Ionisation energy, electron affinity and band gap for a set of films that contain oxygen

Calculated values of ionisation energy, electron affinity and band gap are reported here for 14 films that contain oxygen. All calculations used PBE as implemented in SIESTA.

```
crystal         crystal structure                    film  ionisation energy (eV)  electron affinity (eV)  band gap (eV)
Mg3ZnO4(010)                 C2/m                   4.5 Å                     4.0                   3.331            0.6
NiAs2O6(11-20)              P-31m                   4.9 Å                     6.8                   6.131            0.7
ZnO(11-20)               wurtzite                   4.9 Å                     5.8                   3.906            1.9
MgZnO2(100)                  Ama2                   4.9 Å                     5.2                   3.205            2.0
TiO2(001)                P4_2/mnm                   8.9 Å                     6.1                   3.679            2.4
ZrO2(100)                       –  9 Å, Zr at the surface                     5.0                   2.163            2.8
SrTiO3(100)                I4/mcm                   5.6 Å                     5.2                   2.136            3.1
LiNbO3(10-11)                 R-3                   4.3 Å                     6.9                   3.753            3.1
ScTaO4(010)                  C2/c                  10.8 Å                     6.2                   2.646            3.6
Al2O3(10-11)                 R-3c                   7.9 Å                     7.3                   3.692            3.6
NaNbO3(10-11)                   –   9 Å, O at the surface                     6.1                   2.376            3.7
LuTaO4(010)                  C2/c                   5.4 Å                     6.9                   2.867            4.0
SiGeO4(110)                C222_1                  15.2 Å                     8.2                   4.094            4.1
HfTiO4(100)                Pmn2_1                   3.9 Å                     7.4                   3.238            4.2
```

Of all entries, SiGeO4(110) shows the highest ionisation energy (8.2 eV) and Mg3ZnO4(010) the lowest (4.0 eV). Where the band gap is larger, the ionisation energy is usually higher too. SrTiO3(100) and NiAs2O6(11-20) do not follow this tendency. SrTiO3(100) has the larger band gap (3.1 eV against 0.7 eV), but its ionisation energy is lower (5.2 eV against 6.8 eV). Of the crystals listed, 3 contain zinc. Their mean ionisation energy is 5.0 eV, against 6.6 eV for the others.